Listed below are 11 films that contain fluorine with their minimum direct gap and surface energy. All values were calculated with PBEsol, using VASP 6.6.1.

```json
[
  {"crystal": "YTeF(11-20)", "crystal structure": "R-3m", "film": "6.1 Å", "minimum direct gap (eV)": 1.15, "surface energy (J/m²)": 0.57},
  {"crystal": "Cs2IF(100)", "crystal structure": "P4/mbm", "film": "17.4 Å", "minimum direct gap (eV)": 2.64, "surface energy (J/m²)": 0.13},
  {"crystal": "SnF2(111)", "crystal structure": "fluorite", "film": "16.7 Å", "minimum direct gap (eV)": 3.18, "surface energy (J/m²)": 0.12},
  {"crystal": "PbClF(100)", "crystal structure": "P4/nmm", "film": "10.2 Å", "minimum direct gap (eV)": 3.54, "surface energy (J/m²)": 0.35},
  {"crystal": "RbLiF2(001)", "crystal structure": "C2/c", "film": "3.9 Å", "minimum direct gap (eV)": 5.12, "surface energy (J/m²)": 0.40},
  {"crystal": "CsHClF(010)", "crystal structure": "Ima2", "film": "6.9 Å", "minimum direct gap (eV)": 5.14, "surface energy (J/m²)": 0.12},
  {"crystal": "SrF2(001)", "crystal structure": "Pnma", "film": "14.8 Å", "minimum direct gap (eV)": 6.23, "surface energy (J/m²)": 0.55},
  {"crystal": "Li2ClF(110)", "crystal structure": "P4/mmm", "film": "21.2 Å", "minimum direct gap (eV)": 6.33, "surface energy (J/m²)": -0.26},
  {"crystal": "SrCaF4(101)", "crystal structure": "P4/mmm", "film": "9.7 Å", "minimum direct gap (eV)": 6.49, "surface energy (J/m²)": 0.38},
  {"crystal": "CaF2(111)", "crystal structure": "fluorite", "film": "9.4 Å", "minimum direct gap (eV)": 6.99, "surface energy (J/m²)": 0.42},
  {"crystal": "NaPF6(001)", "crystal structure": "Fm-3m", "film": "7.8 Å", "minimum direct gap (eV)": 7.22, "surface energy (J/m²)": 0.09}
]
```

The minimum direct gap ranges from 1.15 eV for YTeF(11-20) to 7.22 eV for NaPF6(001). There is no clear relation between the minimum direct gap and the surface energy in this table. SrF2(001) and Li2ClF(110) have nearly the same minimum direct gap (6.23 eV and 6.33 eV) but clearly different surface energy: 0.55 J/m² against -0.26 J/m².